**Lattice parameter b, density of states near the Fermi level, lattice parameter c and formation energy across a set of crystals of space group Pm that contain molybdenum**

This table collects calculated values for 8 crystals of space group Pm that contain molybdenum. The properties shown are lattice parameter b, density of states near the Fermi level, lattice parameter c and formation energy, and every value comes from PBE calculations in the unnamed plane-wave code.

| crystal | b (Å) | DOS within 0.2 eV of the Fermi level (states/eV per atom) | c (Å) | formation energy (eV/atom) |
|---|---|---|---|---|
| TiNb3Ru5Mo | 3.0417 | 0.69 | 7.4210 | -0.25 |
| FeMoPbP | 3.2036 | 0.54 | 6.5320 | 0.04 |
| FeMoSbP | 3.3126 | 0.76 | 6.2676 | -0.15 |
| TaCo3Ru3Mo | 4.2686 | 0.92 | 5.3390 | -0.12 |
| TiCo3Ir3Mo | 4.2625 | 0.71 | 5.3379 | -0.35 |
| NbCo3Ru3Mo | 4.2668 | 0.91 | 5.3354 | -0.10 |
| Co3Ru3WMo | 4.2353 | 0.74 | 5.3142 | -0.06 |
| TiCo3Ru3Mo | 4.2382 | 1.20 | 5.3034 | -0.13 |

There is a tendency in the table: where the density of states near the Fermi level is higher, the lattice parameter b is usually larger as well. It is a tendency, not a strict law, so some crystals may not follow it. FeMoSbP does not follow this pattern. Its density of states near the Fermi level of 0.76 states/eV per atom is higher than the 0.71 states/eV per atom of TiCo3Ir3Mo, yet its lattice parameter b, 3.3126 Å, is smaller than that of TiCo3Ir3Mo (4.2625 Å). Let us look at one more case that does not follow the pattern. For TiCo3Ru3Mo the density of states near the Fermi level is 1.20 states/eV per atom and for NbCo3Ru3Mo it is 0.91 states/eV per atom, so TiCo3Ru3Mo has the higher density of states near the Fermi level. Even so, its lattice parameter b of 4.2382 Å is smaller than the value of 4.2668 Å for NbCo3Ru3Mo. Among these crystals, the density of states near the Fermi level is highest for TiCo3Ru3Mo, where it reaches 1.20 states/eV per atom. It is lowest for FeMoPbP, at 0.54 states/eV per atom. The 5 crystals that contain cobalt have a mean density of states near the Fermi level of 0.90 states/eV per atom, while the rest have a mean of 0.66 states/eV per atom.